Using VASP with r2SCAN, maximum atomic spin moment and distance to the site's neighbours were calculated for 16 point defects in crystals that contain magnesium. The table gives the results.

```json
[
  {"crystal": "Mg2SeS", "crystal structure": "P3m1", "defect": "Bi-doped, cell of 32 atoms", "max. spin moment of an atom (μB)": 0.4, "mean distance to neighbours (Å)": 2.787},
  {"crystal": "MgS", "crystal structure": "P6_3mc", "defect": "As-doped, cell of 48 atoms", "max. spin moment of an atom (μB)": 0.3, "mean distance to neighbours (Å)": 2.586},
  {"crystal": "Mg2VBr6", "crystal structure": "P-31m", "defect": "5.56% Se", "max. spin moment of an atom (μB)": 2.7, "mean distance to neighbours (Å)": 2.556},
  {"crystal": "MgCr2S4", "crystal structure": "spinel", "defect": "12.5% Pd", "max. spin moment of an atom (μB)": 3.1, "mean distance to neighbours (Å)": 2.461},
  {"crystal": "CsMgF3", "crystal structure": "cubic perovskite", "defect": "12.5% In", "max. spin moment of an atom (μB)": 0.5, "mean distance to neighbours (Å)": 2.309},
  {"crystal": "Mg2SiGeN4", "crystal structure": "Pc", "defect": "12.5% S", "max. spin moment of an atom (μB)": 0.1, "mean distance to neighbours (Å)": 2.307},
  {"crystal": "MgGeN2", "crystal structure": "R-3m", "defect": "Ag-doped, cell of 28 atoms", "max. spin moment of an atom (μB)": 0.3, "mean distance to neighbours (Å)": 2.283},
  {"crystal": "Mg2Zn3O5", "crystal structure": "Cm", "defect": "25% Au", "max. spin moment of an atom (μB)": 0.4, "mean distance to neighbours (Å)": 2.275},
  {"crystal": "MgO", "crystal structure": "rock salt", "defect": "Pt-doped, cell of 54 atoms", "max. spin moment of an atom (μB)": 1.3, "mean distance to neighbours (Å)": 2.236},
  {"crystal": "MgZn2CdO4", "crystal structure": "Amm2", "defect": "Ag-doped, cell of 32 atoms", "max. spin moment of an atom (μB)": 0.3, "mean distance to neighbours (Å)": 2.214},
  {"crystal": "MgMoO4", "crystal structure": "P2/c", "defect": "In-doped, cell of 24 atoms", "max. spin moment of an atom (μB)": 0.5, "mean distance to neighbours (Å)": 2.157},
  {"crystal": "Mg2AlIN2", "crystal structure": "I-4m2", "defect": "Co-doped, cell of 30 atoms", "max. spin moment of an atom (μB)": 2.5, "mean distance to neighbours (Å)": 2.055},
  {"crystal": "KNaMg2F6", "crystal structure": "P4/mmm", "defect": "16.7% O", "max. spin moment of an atom (μB)": 0.8, "mean distance to neighbours (Å)": 2.024},
  {"crystal": "MgZnO2", "crystal structure": "Cm", "defect": "25% Ni", "max. spin moment of an atom (μB)": 1.7, "mean distance to neighbours (Å)": 1.969},
  {"crystal": "MgZnSiO4", "crystal structure": "Cm", "defect": "B-doped, cell of 28 atoms", "max. spin moment of an atom (μB)": 0.3, "mean distance to neighbours (Å)": 1.637},
  {"crystal": "MgCN2", "crystal structure": "P6_3/mmc", "defect": "12.5% B", "max. spin moment of an atom (μB)": 0.2, "mean distance to neighbours (Å)": 1.323}
]
```

For these entries, maximum atomic spin moment and distance to the site's neighbours appear unrelated. Mean distance to the site's neighbours: 2.611 Å for the 3 crystals that contain sulfur, 2.103 Å for all others. The distance to the site's neighbours ranges from 1.323 Å for MgCN2 with 12.5% B to 2.787 Å for Bi-doped Mg2SeS.